Below are band gap and ionisation energy of 9 single layers that contain sulfur, all computed with rSCAN using GPAW. Prior to these runs, each structure was relaxed with PBEsol.

| crystal | band gap (eV) | ionisation energy (eV) |
|---|---|---|
| Zr2SeS3 | 1.0 | 6.391 |
| TaRhS4 | 0.6 | 6.141 |
| CrPS4 | 1.2 | 6.121 |
| CoPS4 | 1.1 | 6.079 |
| ZrHfSe2S2 | 0.7 | 6.072 |
| RhSbS4 | 0.3 | 5.955 |
| MnPS3 | 0.3 | 5.353 |
| Ge2SeS | 1.2 | 4.460 |
| SnPbSeS | 1.3 | 4.276 |

Sorting by the band gap gives no clear trend in the ionisation energy. Values of ionisation energy run from 4.276 eV (SnPbSeS) up to 6.391 eV (Zr2SeS3).